Band gaps of crystals with the rock-salt structure

I calculated the band gaps of 11 crystals with the rock-salt structure with TPSS, using Quantum ESPRESSO 7.5, and the values are collected in the table below. I should mention that the geometries were relaxed beforehand with PBEsol. The mean atomic mass I list is simply worked out from the formula of each crystal.

```
crystal	mean atomic mass (u)	band gap (eV)
SiC	20.0	0.0
KH	20.1	3.9
MgO	20.2	5.0
MgS	28.2	3.2
CrN	33.0	0.0
ZnO	40.7	1.1
FeSi	42.0	0.0
SrO	51.8	3.4
CdO	64.2	0.0
LiI	66.9	4.6
HfN	96.2	0.0
```

I looked for a trend between band gap and mean atomic mass, but the values look scattered.